Maximum shift of a host atom and outward shift of the neighbours of point defects in crystals that contain manganese

The table lists the maximum shift of a host atom and outward shift of the neighbours of 9 point defects in crystals that contain manganese, as calculated with PBEsol in VASP 6.6.1.

| crystal | crystal structure | defect | max. shift of a host atom (Å) | mean outward shift of neighbours (Å) |
|---|---|---|---|---|
| MnNi2Sb | Heusler | Sb vacancy, cell of 31 atoms | 0.20 | -0.2 |
| MnBe2 | P6_3/mmc | Be vacancy (site 1 of 2), cell of 35 atoms | 0.06 | -0.1 |
| MnAlInO4 | Imma | O vacancy (next to 2 Al, 1 In and 1 Mn), cell of 27 atoms | 0.73 | 0.0 |
| CaMnSi | P4/nmm | Ca vacancy, cell of 23 atoms | 0.19 | 0.0 |
| MnInNi2 | Heusler | In-on-Mn antisite, cell of 32 atoms | 0.04 | 0.0 |
| Mg3Mn2O5 | C2/m | Mn-on-Mg antisite (site 2 of 2), cell of 30 atoms | 0.06 | 0.0 |
| Sr3VMnO8 | R3m | Sr vacancy (site 1 of 3), cell of 25 atoms | 0.27 | 0.1 |
| MnSe2 | Pa-3 | Mn vacancy, cell of 23 atoms | 0.07 | 0.1 |
| MnS | R-3m | Mn vacancy, cell of 27 atoms | 0.14 | 0.1 |

The values in the table give no indication of a clear link between the outward shift of the neighbours and the maximum shift of a host atom. For the 3 crystals that contain oxygen, the maximum shift of a host atom averages 0.35 Å, whereas the remaining crystals average 0.12 Å.